## Calculated volume per atom and formation energy for crystals that contain iridium

Below you will find volume per atom and formation energy of 18 crystals that contain iridium. The numbers come from HSE06 calculations run in the unnamed code. The mean atomic mass column is worked out from the formula and is not an output of the calculations.

```
crystal              volume per atom (Å³)  formation energy (eV/atom)  mean atomic mass (u)
Ir3RuO8 (Immm)                     10.383                      -0.822                  67.1
Cu3Ir (P6_3/mmc)                   12.501                       0.192                  95.7
Ni2Ir2SiGe (P4mm)                  12.562                      -0.380                 100.4
Al3NiCuIr (P4mm)                   12.739                      -0.714                  65.9
V7Ir (I4/mmm)                      12.977                      -0.354                  68.6
Ni2Ir7 (P-31m)                     13.344                       0.099                 162.5
Al3Ir5 (Cmmm)                      13.717                      -0.740                 130.3
IrMo (Pmma)                        14.488                      -0.352                 144.1
HfMnIrGe (F-43m)                   14.630                      -0.283                 124.6
Ta2Pd5Ir5 (P2/m)                   14.720                      -0.329                 154.6
Ta2Pd5Ir5 (P2/c)                   14.797                      -0.432                 154.6
Nb2Al3Ir (P6_3/mmc)                15.328                      -0.736                  76.5
RhIrW6 (Pm-3)                      15.356                       0.060                 174.8
Ti3Ir (Pm-3n)                      15.465                      -0.614                  84.0
PdIrGe2 (P2_1/c)                   15.630                      -0.560                 111.0
IrGe (C2/m)                        15.844                      -0.337                 132.4
TiAl5Ir (P4/mmm)                   16.115                      -0.633                  53.6
SrGa2Ir3 (P6/mmm)                  17.670                      -0.548                 134.0
```

For volume per atom, the range runs from 10.383 Å³ for Ir3RuO8 up to 17.670 Å³ for SrGa2Ir3. Knowing the volume per atom of a crystal here tells you little about its mean atomic mass. Although IrGe and TiAl5Ir nearly match in volume per atom, at 15.844 Å³ and 16.115 Å³, they are well apart in mean atomic mass, at 132.4 u and 53.6 u. Averaged over the 3 crystals that contain nickel, the volume per atom is 12.882 Å³. The others average 14.641 Å³.